# Table: defect formation energy and maximum shift of a host atom of point defects in crystals that contain tellurium

Each row of the table is one of 12 point defects in crystals that contain tellurium. The columns hold defect formation energy and maximum shift of a host atom, and these were computed in CP2K with LDA.

```
crystal,crystal structure,defect,defect formation energy (eV),max. shift of a host atom (Å)
GeBi2Te4,R3m,"Ge-on-Bi antisite (site 2 of 2), cell of 28 atoms",0.35,0.24
GeBiSb3Te7,P3m1,"Sb-on-Te antisite (site 7 of 7), cell of 36 atoms",0.52,0.11
MoTeSe,P-6m2,"H interstitial, cell of 25 atoms",0.73,0.03
GeSb2Te3S,R3m,"Ge-on-Te antisite (next to 6 Sb), cell of 28 atoms",1.17,0.43
Ge2SnTe2Se,P3m1,"Te-on-Ge antisite (next to 6 Te), cell of 24 atoms",1.34,0.21
InTe,I4/mcm,"In vacancy (4-fold site), cell of 31 atoms",1.65,0.52
Ge2TeS,Pm,"Te vacancy, cell of 31 atoms",1.66,0.55
Zn5Cd5Te8S2,Cm,"Cd vacancy (site 4 of 5), cell of 39 atoms",1.97,0.35
Pb5TeSe4,R-3m,"Se-on-Pb antisite (site 1 of 3), cell of 30 atoms",1.99,0.34
Cd3HgTe2Se2,P3m1,"Cd vacancy (site 3 of 3), cell of 31 atoms",2.29,0.40
GeSb2Te4,R3m,"Te interstitial, cell of 29 atoms",2.48,1.08
MoTe2,P6_3/mmc,"Te-on-Mo antisite, −2% biaxial strain in the (0001) plane, cell of 24 atoms",2.79,0.61
```

For the maximum shift of a host atom, the two ends of the range are the Te interstitial in GeSb2Te4 and the H interstitial in MoTeSe. The Te interstitial in GeSb2Te4 sits at the top with 1.08 Å, and the H interstitial in MoTeSe sits at the bottom with 0.03 Å. Most crystals with a higher defect formation energy also have a larger maximum shift of a host atom. This is a tendency, not a strict rule. The tendency does not hold everywhere. Take the Se-on-Pb antisite in Pb5TeSe4 and the Ge-on-Te antisite in GeSb2Te3S. The defect formation energy of the Se-on-Pb antisite in Pb5TeSe4 is 1.99 eV and that of the Ge-on-Te antisite in GeSb2Te3S is 1.17 eV, so the Se-on-Pb antisite in Pb5TeSe4 has the higher defect formation energy. Even so, the maximum shift of a host atom of the Se-on-Pb antisite in Pb5TeSe4 is smaller than that of the Ge-on-Te antisite in GeSb2Te3S, 0.34 Å compared with 0.43 Å. Likewise, compare the Cd vacancy in Cd3HgTe2Se2 with the Te vacancy in Ge2TeS. The defect formation energy is higher for the Cd vacancy in Cd3HgTe2Se2, at 2.29 eV rather than 1.66 eV. The maximum shift of a host atom does not follow this order. It is smaller for the Cd vacancy in Cd3HgTe2Se2, 0.40 Å against 0.55 Å. For the maximum shift of a host atom, a mean of 0.24 Å holds for the 4 crystals that contain selenium, and a mean of 0.49 Å for the others.

Two points apply to the defects. They are neutral, and their energies are for exchange of atoms with the pure elements.